# Density and density of states near the Fermi level: crystals of space group Pmmm

This table holds calculated density and density of states near the Fermi level for 7 crystals of space group Pmmm. The method is LDA, and the program is VASP.

| crystal | density (g/cm³) | DOS within 0.2 eV of the Fermi level (states/eV per atom) |
|---|---|---|
| Zn3CS | 5.559 | 0.07 |
| Ti3NbSi2Ge2 | 6.079 | 0.61 |
| LiAlPbBi2 | 7.309 | 0.52 |
| TiMn2AuO4 | 7.794 | 0.23 |
| ZrHfSi2 | 7.989 | 0.43 |
| IrRuWMo | 16.554 | 0.76 |
| CuPt3 | 19.200 | 1.32 |

Crystals with a higher density of states near the Fermi level mostly have a higher density too. Ti3NbSi2Ge2 and TiMn2AuO4 go against this. Ti3NbSi2Ge2 has the higher density of states near the Fermi level, 0.61 states/eV per atom to 0.23 states/eV per atom, while its density of 6.079 g/cm³ is lower than the 7.794 g/cm³ of TiMn2AuO4.